## Computed change in volume per atom, density of states near the Fermi level, substitution energy and distance to the site's neighbours for point defects in crystals that contain selenium

The table lists the change in volume per atom, density of states near the Fermi level, substitution energy and distance to the site's neighbours of 9 point defects in crystals that contain selenium, as calculated with PBEsol in the unnamed plane-wave code.

<table>
<tr><th>crystal</th><th>crystal structure</th><th>defect</th><th>change in volume (%)</th><th>DOS within 0.4 eV of the Fermi level (states/eV per atom)</th><th>substitution energy (eV)</th><th>mean distance to neighbours (Å)</th></tr>
<tr><td>Ni2SeS</td><td>P-6m2</td><td>Te-doped, cell of 36 atoms</td><td>2.0</td><td>0.69</td><td>0.612</td><td>2.557</td></tr>
<tr><td>TiSe</td><td>NiAs type</td><td>Te-doped, cell of 36 atoms</td><td>1.4</td><td>0.62</td><td>1.338</td><td>2.695</td></tr>
<tr><td>CrNiSe2</td><td>P-3m1</td><td>N-doped, cell of 36 atoms</td><td>-1.6</td><td>0.62</td><td>0.912</td><td>2.352</td></tr>
<tr><td>Ti3Se4</td><td>P6_3/m</td><td>P-doped, cell of 28 atoms</td><td>-0.4</td><td>0.55</td><td>0.887</td><td>2.448</td></tr>
<tr><td>In2Ni3Se2</td><td>R-3m</td><td>Al-doped, cell of 28 atoms</td><td>2.0</td><td>0.46</td><td>0.251</td><td>2.420</td></tr>
<tr><td>Ag4TeSe5</td><td>I4/m</td><td>Cl-doped, cell of 30 atoms</td><td>0.5</td><td>0.42</td><td>-0.639</td><td>2.815</td></tr>
<tr><td>Pt2TeSe2S</td><td>Cm</td><td>Cl-doped, cell of 36 atoms</td><td>0.8</td><td>0.31</td><td>0.439</td><td>2.610</td></tr>
<tr><td>ScInSe2</td><td>R3m</td><td>Sb-doped, cell of 52 atoms</td><td>0.4</td><td>0.12</td><td>1.927</td><td>2.956</td></tr>
<tr><td>CdSe</td><td>rock salt</td><td>I-doped, cell of 32 atoms</td><td>2.1</td><td>0.09</td><td>-0.239</td><td>2.990</td></tr>
</table>

The largest distance to the site's neighbours in the table is found for I-doped CdSe (2.990 Å), the smallest for N-doped CrNiSe2 (2.352 Å). In general, the density of states near the Fermi level is lower where the distance to the site's neighbours is larger. An exception is seen for Te-doped TiSe and Al-doped In2Ni3Se2: Te-doped TiSe has the larger distance to the site's neighbours of the two (2.695 Å against 2.420 Å), yet its density of states near the Fermi level is higher (0.62 states/eV per atom against 0.46 states/eV per atom). The 3 crystals that contain nickel have a mean distance to the site's neighbours of 2.443 Å, against 2.752 Å for the remaining crystals.

Defect energies are given for neutral defects, with atoms exchanged with the pure elements.